This table collects the calculated surface energy and mean nearest-neighbour distance of 9 films with (0001) faces. All values come from SevenNet-0+D3(BJ) calculations carried out in SevenNet.

```
crystal       crystal structure    film  surface energy (J/m²)  mean nearest-neighbour distance (Å)
SiO2(0001)               P3_221   9.1 Å                    2.4                               1.5975
Si3N4(0001)              P6_3/m   4.4 Å                    3.1                               1.6767
GeO2(0001)               P3_221   5.7 Å                    1.8                               1.7101
Al2O3(0001)                R-3c   4.3 Å                    2.1                               1.7454
Ga2O3(0001)                R-3c   4.5 Å                    1.3                               1.8331
SnO2(0001)               P3_221   8.3 Å                    0.8                               1.9610
GaInO3(0001)                R-3  14.1 Å                    1.3                               1.9988
In2O3(0001)                R-3c   7.3 Å                    1.2                               2.0820
Gd2O3(0001)               P-3m1   5.8 Å                    1.1                               2.3139
```

- The largest mean nearest-neighbour distance in the table belongs to Gd2O3(0001), at 2.3139 Å, and the smallest to SiO2(0001), at 1.5975 Å.
- Crystals with a higher surface energy tend to have a smaller mean nearest-neighbour distance.
- The tendency does not hold for In2O3(0001) and SnO2(0001). Here the crystal with the higher surface energy, In2O3(0001) (1.2 J/m² against 0.8 J/m²), has the larger mean nearest-neighbour distance (2.0820 Å against 1.9610 Å).